### Table of calculated density, formation energy and volume per atom for crystals that contain titanium

The following table summarizes the density, formation energy and volume per atom calculated for 11 crystals that contain titanium, where every calculation used PBE in VASP 6.6.1.

| crystal | structure | density (g/cm³) | formation energy (eV/atom) | volume per atom (Å³) |
|---|---|---|---|---|
| TiS6N2 | Fdd2 | 1.6 | 0.04 | 31.906 |
| SrTi2Si2 | P4mm | 2.9 | −0.18 | 27.282 |
| TiVO4 | P2 | 2.3 | −2.68 | 19.506 |
| Ti2PI | P-6m2 | 5.6 | −0.65 | 18.893 |
| Ti3Pt3Si2Ge | P-6 | 10.3 | −0.90 | 15.326 |
| Ti3WSi4 | Pm | 6.2 | −0.57 | 14.649 |
| Ti4Ni4SiGe3 | Pm | 6.7 | −0.72 | 13.840 |
| TiCoSi3Ge | C2 | 5.4 | −0.18 | 13.622 |
| TiNbIr2O8 | Cmmm | 8.1 | −1.81 | 11.218 |
| ZrHfTiN3 | P-6m2 | 8.9 | −1.65 | 11.178 |
| Hf3Ti5N8 | P4/mmm | 8.8 | −1.72 | 10.501 |

A lower density is mostly found in crystals whose volume per atom is larger. This trend does not hold for every pair, however. Of Ti3Pt3Si2Ge and TiCoSi3Ge, Ti3Pt3Si2Ge has the larger volume per atom (15.326 Å³ against 13.622 Å³), yet its density (10.3 g/cm³) is higher than that of TiCoSi3Ge (5.4 g/cm³). The higher density of Ti3Pt3Si2Ge compared with TiCoSi3Ge, despite its larger volume per atom, follows from its heavier atoms. The mean atomic mass is 95 u for Ti3Pt3Si2Ge and 44 u for TiCoSi3Ge. The volume per atom is largest for TiS6N2 (31.906 Å³) and smallest for Hf3Ti5N8 (10.501 Å³).